# Distance to the site's neighbours and change in volume per atom across point defects in crystals that contain silicon

The distance to the site's neighbours and change in volume per atom in this table come from MACE-MPA-0 calculations in MACE and cover 7 point defects in crystals that contain silicon.

```
crystal,crystal structure,defect,mean distance to neighbours (Å),change in volume (%)
Mg4SiSnO8,F-43m,6.25% P,2.1304,5.4
Ga2CuSiN4,P-6m2,"Al-doped, cell of 32 atoms",1.9959,1.4
Si2N2O,Cmc2_1,"Ge-doped, cell of 30 atoms",1.8154,1.3
Co2NiIrSi4,Pm,"Cu-doped, cell of 32 atoms",2.4100,0.9
Si13Ge,R3m,2.56% P,2.3495,-0.6
WMoSi2Ge2,P4mm,"V-doped, cell of 24 atoms",2.6477,-0.8
HfSi7C8,Pm,12.5% N,1.9739,-1.1
```

In this set, change in volume per atom and distance to the site's neighbours do not seem to be related in any clear way. Change in volume per atom ranges from −1.1 % for HfSi7C8 with 12.5% N up to 5.4 % for Mg4SiSnO8 with 6.25% P.